Calculations with PBEsol in the unnamed plane-wave code give the bulk modulus and formation energy of 6 crystals that contain aluminium, collected in the table below.

```
crystal	structure	bulk modulus (GPa)	formation energy (eV/atom)
AlGaAg2O4	R-3m	163.4	-1.651
TaAl3Rh2	P4mm	180.0	-0.668
AlInSe2	P4/mmm	64.9	-0.398
LiAl5O8	Pmna	203.6	-3.013
Al3Ga3SbAs5	P3m1	66.2	-0.323
Sc3AlGaInN6	Cm	210.6	-1.181
```

- Looking at formation energy alone, Al3Ga3SbAs5 leads with -0.323 eV/atom, and LiAl5O8 trails with -3.013 eV/atom.
- By and large, the higher the formation energy, the lower the bulk modulus.
- The tendency has exceptions, among them TaAl3Rh2 and AlGaAg2O4. Although the formation energy of TaAl3Rh2 is higher, at -0.668 eV/atom against -1.651 eV/atom, its bulk modulus is higher: 180.0 GPa against 163.4 GPa.